# Calculated lattice parameter a and density of states near the Fermi level for crystals with the rock-salt structure that contain nitrogen

I ran PBE+rVV10L calculations in VASP 6.6.1 for 6 crystals with the rock-salt structure that contain nitrogen, and the table gives their lattice parameter a and density of states near the Fermi level. The mean atomic mass column is derived from the formulas, not from the calculations.

```
crystal  a (Å)  DOS within 0.2 eV of the Fermi level (states/eV per atom)  mean atomic mass (u)
InN      4.692                                                      0.014                    64
ScN      4.506                                                      0.024                    29
HfN      4.525                                                      0.308                    96
ZrN      4.586                                                      0.335                    53
TiN      4.239                                                      0.420                    31
NbN      4.409                                                      0.494                    53
```

The highest density of states near the Fermi level in the table belongs to NbN (0.494 states/eV per atom), the lowest to InN (0.014 states/eV per atom). Where the density of states near the Fermi level is higher, the lattice parameter a is mostly smaller. ZrN does not follow this: its density of states near the Fermi level is higher than that of ScN (0.335 states/eV per atom against 0.024 states/eV per atom), yet its lattice parameter a is larger (4.586 Å against 4.506 Å). Along TiN 0.420 states/eV per atom, ZrN 0.335 states/eV per atom, HfN 0.308 states/eV per atom, where one element moves down its group, the density of states near the Fermi level falls step by step.